# Calculated Young's modulus and minimum optical phonon frequency of crystals that contain indium

The following table gives calculated values for the Young's modulus and minimum optical phonon frequency of 11 crystals that contain indium. All values come from PET-OMAD-S calculations performed in UPET.

```
crystal     structure  Young's modulus (GPa)  min. optical phonon at Γ (cm⁻¹)
KInBr2          P-3m1                   15.3                            39.45
MgInAg2       Heusler                   45.0                            80.40
AlIn4Sb4As       R-3m                   50.7                            40.75
Lu2Ga3In3        Pmm2                   69.2                            53.53
Ga4InAs5          R3m                   83.3                            34.66
AlIn2BAs4          Cm                   84.7                            36.96
In3P2N          I-4m2                   91.1                            56.45
InBSbN            R3m                  112.2                            82.21
InBAsN            R3m                  156.0                           106.75
In2O3            R-3c                  166.2                           120.99
YSc3InN5          R3m                  301.5                            92.75
```

A higher minimum optical phonon frequency is usually accompanied by a higher Young's modulus in this table. Not every pair follows the trend. MgInAg2, whose minimum optical phonon frequency is higher than that of AlIn2BAs4 (80.40 cm⁻¹ versus 36.96 cm⁻¹), has a Young's modulus of 45.0 GPa, which is lower than the 84.7 GPa found for AlIn2BAs4.